For 11 crystals that contain gallium, the table gives the band gaps that WC calculations in GPAW 26.7.0 yield. The crystal structures come from an earlier relaxation with HSE06. Unlike the other columns, the mean atomic mass comes from the formula alone, not from the calculations.

```
crystal     structure  mean atomic mass (u)  band gap (eV)
GaSiO3          P-31m                  29.2          3.732
Ba2Al3GaO8         P3                  39.5          3.783
GaCuO2           R-3m                  41.3          0.904
BaAlGaO4         P6_3                  42.6          3.610
Al2GaBiO6          R3                  42.9          2.557
Ba2AlGa3O8         P3                  45.6          3.343
BaGa2O4        P6_322                  48.7          3.128
GaAlAs2         I-42d                  61.6          1.131
Ga2TeSe2           P1                  85.0          1.042
Ga2Te2Se           Cc                  94.7          1.209
Ga2Te3             Cc                 104.4          0.649
```

In most cases, a crystal with a larger band gap shows a lower mean atomic mass. Compare BaGa2O4 with GaCuO2: the band gap is 3.128 eV for BaGa2O4 and 0.904 eV for GaCuO2, while the mean atomic mass is 48.7 u and 41.3 u. So the crystal with the larger band gap here has the higher mean atomic mass. The band gap ranges from 0.649 eV for Ga2Te3 to 3.783 eV for Ba2Al3GaO8.